**Films with (11-20) faces: mean nearest-neighbour distance and surface energy**

Below are 9 films with (11-20) faces. The mean nearest-neighbour distance and surface energy shown for them are MACE-MPA-0 results from MACE.

```
crystal           crystal structure    film  mean nearest-neighbour distance (Å)  surface energy (J/m²)
SnPb2SeS2(11-20)               P3m1   8.5 Å                                2.733                   0.16
Hg2TeSe(11-20)                 P3m1   9.1 Å                                2.709                   0.06
CdS(11-20)                 wurtzite  10.5 Å                                2.534                   0.29
Al2NiAg(11-20)                 R-3m   4.2 Å                                2.520                   1.14
FeCuSe2(11-20)                 P3m1   3.9 Å                                2.401                   0.30
AlCo(11-20)                 WC type   6.8 Å                                2.376                   1.94
Si3C(11-20)                     R3m   6.8 Å                                1.993                   0.99
Ga3AlN4(11-20)                 P3m1   4.7 Å                                1.869                   1.75
SiC2(11-20)                    P3m1   8.8 Å                                1.676                   1.18
```

Now compare the surface energy with the mean nearest-neighbour distance. Crystals whose surface energy is higher mostly have a smaller mean nearest-neighbour distance. This is a tendency, not a strict rule. AlCo(11-20) and SiC2(11-20) break the pattern. The surface energy of AlCo(11-20) is higher: 1.94 J/m² against 1.18 J/m². But its mean nearest-neighbour distance is larger: 2.376 Å against 1.676 Å. In the table, AlCo(11-20) has the highest surface energy. That value is 1.94 J/m². At the other end sits Hg2TeSe(11-20), with 0.06 J/m².